## Volume per atom, density and effective hole mass for a set of crystals that contain indium

Here we collect calculated volume per atom, density and effective hole mass for 9 crystals that contain indium. The calculations used PBEsol and were run in the unnamed plane-wave code. Unlike the other columns, the mean atomic mass follows from the chemical formula and needs no calculation.

| crystal | volume per atom (Å³) | density (g/cm³) | mean atomic mass (u) | hole mass (mₑ) |
|---|---|---|---|---|
| Ba3In2S3O3 (Imm2) | 22.95 | 5.17 | 71 | 1.18 |
| ScAl2InO6 (I-42m) | 9.61 | 5.35 | 31 | 0.96 |
| Al2InN3 (P6_3mc) | 12.06 | 4.84 | 35 | 0.73 |
| YAlInN3 (P3m1) | 11.74 | 6.43 | 45 | 0.71 |
| Sc4InBN6 (P3m1) | 13.15 | 4.10 | 32 | 0.63 |
| Lu3InN4 (C2/c) | 12.97 | 11.13 | 87 | 0.44 |
| Sc4AlGa2InN8 (P2/m) | 10.69 | 5.57 | 36 | 0.27 |
| GaInCdTe4 (I-4) | 32.65 | 5.87 | 115 | 0.18 |
| Al2Ga3InAs4P2 (P1) | 22.67 | 4.51 | 62 | 0.17 |

The volume per atom is largest for GaInCdTe4 (32.65 Å³) and smallest for ScAl2InO6 (9.61 Å³). Crystals with a higher mean atomic mass mostly have a larger volume per atom as well, though this is a tendency and not a strict rule.

The trend does not hold for YAlInN3 and Sc4InBN6. The mean atomic mass is 45 u for YAlInN3 and 32 u for Sc4InBN6, while the volume per atom is 11.74 Å³ and 13.15 Å³ respectively, so the volume per atom of YAlInN3 is smaller. The 5 crystals that contain nitrogen have a mean volume per atom of 12.12 Å³, compared with 21.97 Å³ for the others.